Band gap and effective hole mass: results for crystals of space group R3m

Here are the calculated band gap and effective hole mass of 6 crystals of space group R3m. Method: PBE+U, run in VASP.

| crystal | band gap (eV) | hole mass (mₑ) |
|---|---|---|
| V2MnCoBi2 | 0.499 | 1.02 |
| V2MnCoAs2 | 0.616 | 0.83 |
| V2MnCoP2 | 0.648 | 0.73 |
| HfTiPb2O6 | 2.874 | 0.70 |
| CuAg3SO | 0.709 | 0.48 |
| Zn2TeS | 0.461 | 0.24 |

There is no clear trend between band gap and effective hole mass among these crystals. The 3 crystals that contain vanadium have a mean effective hole mass of 0.86 mₑ. For the others, the mean is 0.47 mₑ.